Computed volume per atom and density for elemental crystals

What follows are the calculated volume per atom and density of 13 elemental crystals. The method was r2SCAN+rVV10, and the program was VASP 6.6.1.

\begin{tabular}{lrrr}
\hline
crystal & structure & volume per atom (Å³) & density (g/cm³) \\
\hline
N & Pa-3 & 19.9 & 1.17 \\
Mg & C2/m & 22.5 & 1.79 \\
Mg & bcc & 22.3 & 1.81 \\
Al & P-1 & 16.1 & 2.78 \\
C & diamond & 5.6 & 3.54 \\
Sn & P6\_3/mmc & 34.9 & 5.65 \\
Fe & bcc & 11.7 & 7.95 \\
Nb & hcp & 18.4 & 8.38 \\
Ni & bcc & 10.5 & 9.29 \\
Lu & bcc & 29.1 & 9.98 \\
Lu & hcp & 28.8 & 10.09 \\
Bi & C2/m & 33.1 & 10.47 \\
Ru & bcc & 13.9 & 12.07 \\
\hline
\end{tabular}

Knowing the volume per atom of a crystal here says little about its density. A crystal's density is its mean atomic mass divided by its volume per atom. With mass in u and volume in Å³, a factor of 1.6605 converts the result to g/cm³. Of all the crystals here, Ru has the highest density, at 12.07 g/cm³. N has the lowest, at 1.17 g/cm³.